**Worked example with films that contain potassium: minimum direct gap and surface energy**

The table below lists the minimum direct gap and surface energy of 11 films that contain potassium, all calculated with PBEsol in VASP.

| crystal | crystal structure | film | minimum direct gap (eV) | surface energy (J/m²) |
|---|---|---|---|---|
| K2Na3Cl5(100) | I4/mmm | 4.2 Å | 4.63 | 0.23 |
| KLaC2O6(010) | C2/m | 10.1 Å | 3.55 | 0.72 |
| KC(100) | Immm | 4.7 Å | 2.88 | 0.28 |
| K2PtH4(100) | I4/mmm | 8.5 Å | 2.75 | 0.26 |
| KSbO3(11-20) | R-3 | 10.8 Å | 2.37 | 0.71 |
| KNaLi2Te2(110) | Pmma | 7.0 Å | 1.78 | 0.38 |
| KTlO(010) | C2/m | 7.2 Å | 1.44 | 0.30 |
| KSbS2(001) | C2/c | 5.8 Å | 1.28 | 0.18 |
| KMgAs(11-20) | P6_3mc | 8.9 Å | 0.71 | 0.33 |
| K3AuGe4(100) | Pmmn | 13.1 Å | 0.59 | 0.33 |
| K5Sr2As3(100) | I4/mmm | 5.4 Å | 0.40 | 0.29 |

The largest minimum direct gap belongs to K2Na3Cl5(100), at 4.63 eV. At the other end sits K5Sr2As3(100), whose minimum direct gap of 0.40 eV is the smallest in the table. Within this table, knowing the minimum direct gap of a crystal does not help to predict its surface energy in any clear way.